# Minimum direct gaps across a set of crystals that contain gallium

The table below gives the minimum direct gaps of 12 crystals that contain gallium, calculated with revTPSS in VASP. The structures used here had already been relaxed with another method, r2SCAN. The mean atomic mass follows from the formula of each crystal and was not calculated.

| crystal | mean atomic mass (u) | minimum direct gap (eV) |
|---|---|---|
| Ca5Ga2As6 (Pbam) | 60.72 | 0.17 |
| Al2Ga3InSb6 (Cm) | 92.38 | 0.23 |
| Ga3InAs2P2 (P3m1) | 66.97 | 0.29 |
| GaBAs2 (Cm) | 57.59 | 0.35 |
| Al2Ga3InAs6 (Cm) | 68.96 | 0.72 |
| AlGaInAs3 (Cm) | 72.72 | 0.75 |
| Al3Ga2InAs6 (Pm) | 65.40 | 1.07 |
| Al2Ga3InP6 (Cm) | 46.98 | 1.45 |
| Al3Ga2InP6 (Pm) | 43.42 | 1.53 |
| Al2Ga3InN6 (Cm) | 38.50 | 1.55 |
| Al3Ga2InN6 (Pm) | 34.94 | 1.76 |
| YScGa2O6 (P-3m1) | 36.93 | 3.06 |

A higher mean atomic mass usually goes with a smaller minimum direct gap in this table. This is a tendency, and it has exceptions. A counterexample is AlGaInAs3, which has a higher mean atomic mass than Ca5Ga2As6 (72.72 u against 60.72 u) and still a minimum direct gap that is larger (0.75 eV against 0.17 eV).

Al3Ga2InAs6 and GaBAs2 form another exception. Al3Ga2InAs6 has the higher mean atomic mass (65.40 u against 57.59 u), yet its minimum direct gap is larger, with 1.07 eV compared with 0.35 eV for GaBAs2. Of all the crystals listed, YScGa2O6 has the largest minimum direct gap (3.06 eV) and Ca5Ga2As6 the smallest (0.17 eV). Among the crystals that contain arsenic, of which there are 6, the minimum direct gap averages 0.56 eV. The rest of the table averages 1.60 eV.